## Results: formation energy and volume per atom for crystals that contain magnesium

I ran PET-MAD-S 1.6 calculations in UPET 0.3.1 for 10 crystals that contain magnesium and collected their formation energy and volume per atom in the table below.

| crystal | formation energy (eV/atom) | volume per atom (Å³) |
|---|---|---|
| MgAu4S6 (R-3m) | -0.28 | 26.24 |
| MgCdSe2 (P3m1) | -1.12 | 27.55 |
| MgInSe2I (P2/m) | -0.81 | 29.02 |
| MgF2 (Imma) | -3.70 | 17.98 |
| MgZn3Te4 (I-42m) | -0.71 | 29.73 |
| Na2MgCl4 (Pbam) | -2.13 | 22.24 |
| Mg2MoN2Cl (P-6m2) | -0.88 | 12.86 |
| Mg3In3Ge2 (Pm) | -0.05 | 22.21 |
| MgZn3Si2Sn2N8 (C2) | -0.63 | 11.87 |
| Ca3MgF8 (Cmmm) | -4.10 | 12.58 |

I get the highest formation energy for Mg3In3Ge2, at -0.05 eV/atom, and the lowest formation energy for Ca3MgF8, at -4.10 eV/atom. In this set, knowing the volume per atom of a crystal tells me little about its formation energy. The volume per atom is almost equal for Na2MgCl4 and Mg3In3Ge2, 22.24 Å³ against 22.21 Å³, yet the formation energy differs clearly, -2.13 eV/atom against -0.05 eV/atom.